## Crystals of space group P4/mmm, calculated elastic constant C33 and density

Below are elastic constant C33 and density of 10 crystals of space group P4/mmm. We calculated them with VASP 6.6.1 at the PBE level.

| crystal | C33 (GPa) | density (g/cm³) |
|---|---|---|
| AlCd3 | 81 | 7.071 |
| YHF2 | 93 | 2.612 |
| CaZrSO2 | 158 | 3.685 |
| Ba2SnPbO6 | 211 | 7.410 |
| TiAl5CoMo | 229 | 4.767 |
| ZrHfSi2 | 275 | 6.971 |
| VRuSi2 | 334 | 6.741 |
| HfGeN2 | 356 | 9.699 |
| NbAlRu2 | 396 | 9.043 |
| CoNiW2 | 444 | 14.957 |

The highest density in the table belongs to CoNiW2, at 14.957 g/cm³. The lowest belongs to YHF2, at 2.612 g/cm³. The elastic constant C33 tends to follow the density. Higher values of one mostly come with higher values of the other. The tendency does not hold for AlCd3 compared with TiAl5CoMo. AlCd3 has the higher density, 7.071 g/cm³ against 4.767 g/cm³. Its elastic constant C33 of 81 GPa is still lower than the 229 GPa of TiAl5CoMo.